Quantum ESPRESSO 7.5 calculations at the PBEsol level gave the degree of spin polarisation near the Fermi level, density of states near the Fermi level and net spin moment per atom of the 10 crystals of space group P4/mmm listed here. Mean atomic mass comes from the formula, not from the calculations.

```
crystal	degree of spin polarisation (%)	DOS within 0.2 eV of the Fermi level (states/eV per atom)	net moment per atom (μB)	mean atomic mass (u)
FeCo2Pt	53	0.99	1.632	92.20
Co6NiPt	70	1.09	1.421	75.92
FeNi3	70	1.20	1.102	57.98
Mn6AlAuC2	6	0.70	1.064	57.76
LaMnAu2	23	0.65	1.032	146.95
FeNi6Pd	68	1.13	0.860	64.30
CaFeO2	58	0.44	0.723	31.98
MnAl2Fe	60	0.78	0.636	41.19
La2FeSiO6	48	0.21	0.274	45.77
Co5Si3Ge2	24	0.65	0.258	52.42
```

Mean degree of spin polarisation near the Fermi level: 69 % for the 3 crystals that contain nickel, 39 % for the rest. Crystals with a higher degree of spin polarisation near the Fermi level mostly have a higher density of states near the Fermi level. One exception: CaFeO2 has a higher degree of spin polarisation near the Fermi level than Mn6AlAuC2 (58 % against 6 %), while its density of states near the Fermi level is lower (0.44 states/eV per atom against 0.70 states/eV per atom).